### Calculated density of states near the Fermi level and maximum atomic spin moment for films with (110) faces that contain aluminium

The table below lists 17 films with (110) faces that contain aluminium. For each crystal it gives the density of states near the Fermi level and maximum atomic spin moment. All values were calculated with PBE in GPAW.

```json
[
  {"crystal": "AlFe(110)", "crystal structure": "CsCl type", "film": "6.1 Å", "DOS within 0.2 eV of the Fermi level (states/eV per atom)": 1.247, "max. spin moment of an atom (μB)": 1.900},
  {"crystal": "AlFe3(110)", "crystal structure": "Fm-3m", "film": "8.1 Å", "DOS within 0.2 eV of the Fermi level (states/eV per atom)": 1.003, "max. spin moment of an atom (μB)": 2.461},
  {"crystal": "Al2CoPtRu2(110)", "crystal structure": "P4mm", "film": "8.2 Å", "DOS within 0.2 eV of the Fermi level (states/eV per atom)": 0.964, "max. spin moment of an atom (μB)": 1.352},
  {"crystal": "AlCoCu(110)", "crystal structure": "half-Heusler", "film": "3.9 Å", "DOS within 0.2 eV of the Fermi level (states/eV per atom)": 0.959, "max. spin moment of an atom (μB)": 1.090},
  {"crystal": "NbMn2Al(110)", "crystal structure": "Heusler", "film": "8.5 Å", "DOS within 0.2 eV of the Fermi level (states/eV per atom)": 0.915, "max. spin moment of an atom (μB)": 2.523},
  {"crystal": "TiAlCo2(110)", "crystal structure": "P4/mmm", "film": "4.2 Å", "DOS within 0.2 eV of the Fermi level (states/eV per atom)": 0.869, "max. spin moment of an atom (μB)": 0.000},
  {"crystal": "Al2CoNi(110)", "crystal structure": "P4/mmm", "film": "4.1 Å", "DOS within 0.2 eV of the Fermi level (states/eV per atom)": 0.808, "max. spin moment of an atom (μB)": 0.000},
  {"crystal": "AlFeCo2(110)", "crystal structure": "P4/mmm", "film": "6.1 Å", "DOS within 0.2 eV of the Fermi level (states/eV per atom)": 0.748, "max. spin moment of an atom (μB)": 2.831},
  {"crystal": "AlFe2W(110)", "crystal structure": "Heusler", "film": "8.3 Å", "DOS within 0.2 eV of the Fermi level (states/eV per atom)": 0.743, "max. spin moment of an atom (μB)": 1.250},
  {"crystal": "Mn2ZnAl(110)", "crystal structure": "P4/mmm", "film": "5.8 Å", "DOS within 0.2 eV of the Fermi level (states/eV per atom)": 0.735, "max. spin moment of an atom (μB)": 3.237},
  {"crystal": "Mn3Zn2Al(110)", "crystal structure": "P4/mmm", "film": "5.8 Å", "DOS within 0.2 eV of the Fermi level (states/eV per atom)": 0.710, "max. spin moment of an atom (μB)": 3.432},
  {"crystal": "AlCo2B(110)", "crystal structure": "–", "film": "8 Å, B at the surface", "DOS within 0.2 eV of the Fermi level (states/eV per atom)": 0.674, "max. spin moment of an atom (μB)": 1.122},
  {"crystal": "Al2FeNi3(110)", "crystal structure": "–", "film": "12 Å, Fe at the surface", "DOS within 0.2 eV of the Fermi level (states/eV per atom)": 0.661, "max. spin moment of an atom (μB)": 3.002},
  {"crystal": "MnAlInCu(110)", "crystal structure": "P4mm", "film": "6.3 Å", "DOS within 0.2 eV of the Fermi level (states/eV per atom)": 0.614, "max. spin moment of an atom (μB)": 3.174},
  {"crystal": "V3Al2Fe5(110)", "crystal structure": "–", "film": "10 Å, Al at the surface", "DOS within 0.2 eV of the Fermi level (states/eV per atom)": 0.579, "max. spin moment of an atom (μB)": 1.145},
  {"crystal": "Al2CoPt(110)", "crystal structure": "P4/mmm", "film": "8.5 Å", "DOS within 0.2 eV of the Fermi level (states/eV per atom)": 0.454, "max. spin moment of an atom (μB)": 0.346},
  {"crystal": "Al2CoCu(110)", "crystal structure": "P4/mmm", "film": "10.2 Å", "DOS within 0.2 eV of the Fermi level (states/eV per atom)": 0.446, "max. spin moment of an atom (μB)": 0.609}
]
```

Which crystal has the highest density of states near the Fermi level? The answer is AlFe(110), with 1.247 states/eV per atom. The lowest density of states near the Fermi level is found for Al2CoCu(110), with 0.446 states/eV per atom. We looked for a connection between the maximum atomic spin moment and the density of states near the Fermi level. In this table, none is clearly visible.